Band gap and density of crystals of three elements

Here I have collected band gap and density for 9 crystals of three elements. All values were calculated with PBE, using VASP 6.6.1.

| crystal | structure | band gap (eV) | density (g/cm³) |
|---|---|---|---|
| K2HBr | P-6m2 | 3.32 | 2.116 |
| CaHfH6 | Fm-3m | 2.46 | 2.649 |
| Mg2Ge2N | P4/mmm | 0.00 | 3.148 |
| Mg3CdS4 | I4/mmm | 0.94 | 3.490 |
| Zn2SnO3 | P-3 | 0.93 | 5.931 |
| SnPb3O4 | I4mm | 1.33 | 7.690 |
| CuWN2 | P-6m2 | 0.00 | 9.009 |
| PdPtSe2 | P-3m1 | 0.00 | 9.991 |
| TaTl3Ag3 | P-6m2 | 0.00 | 11.501 |

In most pairs of crystals, the one with the larger band gap has the lower density. For SnPb3O4 and Mg2Ge2N the order is different: SnPb3O4 has the larger band gap (1.33 eV versus 0.00 eV), while its density (7.690 g/cm³) is higher than that of Mg2Ge2N (3.148 g/cm³).